Poisson's ratio and formation energy of crystals of three elements

Here I have collected Poisson's ratio and formation energy for 7 crystals of three elements. All values were calculated with PBE+D3(BJ), using VASP 6.6.1.

| crystal | Poisson's ratio | formation energy (eV/atom) |
|---|---|---|
| Mg3CdO4 (P-43m) | 0.36 | −2.2728 |
| NbSeS (P-3m1) | 0.22 | −1.0049 |
| Mo2SeS3 (P3m1) | 0.21 | −0.9190 |
| Ga2TeSe (P-6m2) | 0.23 | −0.4038 |
| GaIn3Te4 (Pm) | 0.25 | −0.2667 |
| Sb4Te3Se3 (P2/m) | 0.24 | −0.1928 |
| Sb4Te3Se3 (Pmn2_1) | 0.34 | −0.1648 |

Poisson's ratio and formation energy do not appear to be connected in any clear way here.